# Table of minimum direct gap and effective electron mass for crystals of two elements

For 6 crystals of two elements, the minimum direct gap and effective electron mass were calculated with AM05+U using VASP. The results are given in the table below. Unlike the other columns, the mean atomic mass was derived from the chemical formula rather than from the calculations.

| crystal | structure | minimum direct gap (eV) | electron mass (mₑ) | mean atomic mass (u) |
|---|---|---|---|---|
| CdSe | zinc blende | 0.6 | 0.056 | 95.69 |
| ZnSe | zinc blende | 1.9 | 0.126 | 72.18 |
| TiO2 | P3_121 | 3.7 | 1.330 | 26.62 |
| BeSe | zinc blende | 4.3 | 0.345 | 43.99 |
| HfO2 | P3_121 | 4.8 | 0.622 | 70.16 |
| ZrO2 | P3_121 | 4.9 | 0.793 | 41.07 |

When the crystals were compared pairwise, the one with the larger effective electron mass usually also had the larger minimum direct gap. Compared with HfO2, TiO2 had a larger effective electron mass (1.330 mₑ against 0.622 mₑ) but a smaller minimum direct gap (3.7 eV against 4.8 eV), contrary to the trend. Replacing one element by the next one down its group did not shift the minimum direct gap in a consistent direction: TiO2 3.7 eV, ZrO2 4.9 eV, HfO2 4.8 eV. The minimum direct gap was largest for ZrO2 (4.9 eV) and smallest for CdSe (0.6 eV). A mean minimum direct gap of 2.3 eV was found for the 3 crystals that contain selenium, against 4.5 eV for the others.